# Table of formation energy and band gap on the k-point mesh for crystals that contain sodium

The following values of formation energy and band gap on the k-point mesh for 11 crystals that contain sodium are calculated, not measured. The calculations used PBE+U as implemented in VASP 6.6.1. Zero stands for any gap under 0.1 eV.

| crystal | structure | formation energy (eV/atom) | gap on the k-point mesh (eV) |
|---|---|---|---|
| Na2VZnF7 | Imma | -3.008 | 2.5 |
| KNa2Mn2F7 | I4/mmm | -2.949 | 3.4 |
| Na3Cr2SbO6 | C2/m | -1.989 | 0.9 |
| Na2GaCoF7 | Imma | -2.844 | 3.3 |
| Na3ZnFe2F9 | P4/mmm | -2.685 | 1.7 |
| Na4VF7 | P1 | -2.983 | 2.7 |
| NaV3O8 | P2_1/m | -2.348 | 1.9 |
| NaGdSi2O6 | P-1 | -3.315 | 4.3 |
| Na2VMn2O7 | P-1 | -2.110 | 1.3 |
| NaMnOF3 | P2_1 | -2.525 | 0.9 |
| Na3Co2BiO6 | C2/m | -1.610 | 0.5 |

Crystals with a larger band gap on the k-point mesh generally have a lower formation energy, though not without exception. The tendency does not hold for KNa2Mn2F7 and Na2VZnF7. Although KNa2Mn2F7 has a larger band gap on the k-point mesh (3.4 eV, against 2.5 eV for Na2VZnF7), its formation energy of -2.949 eV/atom is higher than the -3.008 eV/atom of Na2VZnF7. Averaged over the 6 crystals that contain oxygen, the formation energy is -2.316 eV/atom, compared with -2.894 eV/atom for the others. The formation energy is highest for Na3Co2BiO6, at -1.610 eV/atom, and lowest for NaGdSi2O6, at -3.315 eV/atom.

Not all of these crystals need be possible to make. Calculations like these do not decide that, and some exist only on paper.